Below are the defect formation energy and density of states near the Fermi level for 9 point defects in crystals that contain silicon, calculated with LDA as implemented in VASP 6.6.1.

| crystal | crystal structure | defect | defect formation energy (eV) | DOS within 0.4 eV of the Fermi level (states/eV per atom) |
|---|---|---|---|---|
| NbPt2Si3 | Pmc2_1 | Si vacancy (next to 2 Nb, 4 Pt and 2 Si), cell of 23 atoms | 3.405 | 0.428 |
| WMoSi4 | Cmmm | W vacancy, cell of 47 atoms | 3.262 | 0.100 |
| NbSi2 | I4/mmm | Si vacancy, cell of 26 atoms | 3.187 | 0.421 |
| LaTi3Si4 | Pm | Si vacancy (site 3 of 4), cell of 31 atoms | 3.168 | 0.734 |
| WSi2 | I4/mmm | Si vacancy, cell of 26 atoms | 2.858 | 0.331 |
| Si7Ge6C | Cm | Si vacancy (site 5 of 7), cell of 27 atoms | 2.565 | 0.178 |
| Ta5Si3 | I4/mcm | Ta vacancy (4-fold site), cell of 31 atoms | 1.651 | 0.367 |
| Co4NiSi10 | R-3m | Ni-on-Si antisite (site 1 of 5), cell of 45 atoms | 1.247 | 0.311 |
| La2NiSi3 | P-6m2 | H interstitial, cell of 25 atoms | -0.646 | 0.655 |

The density of states near the Fermi level is highest for the Si vacancy in LaTi3Si4, at 0.734 states/eV per atom, and lowest for the W vacancy in WMoSi4, at 0.100 states/eV per atom. In this table the density of states near the Fermi level and the defect formation energy show no clear relation to each other. The defect energies are for neutral defects, with atoms exchanged with the pure elements.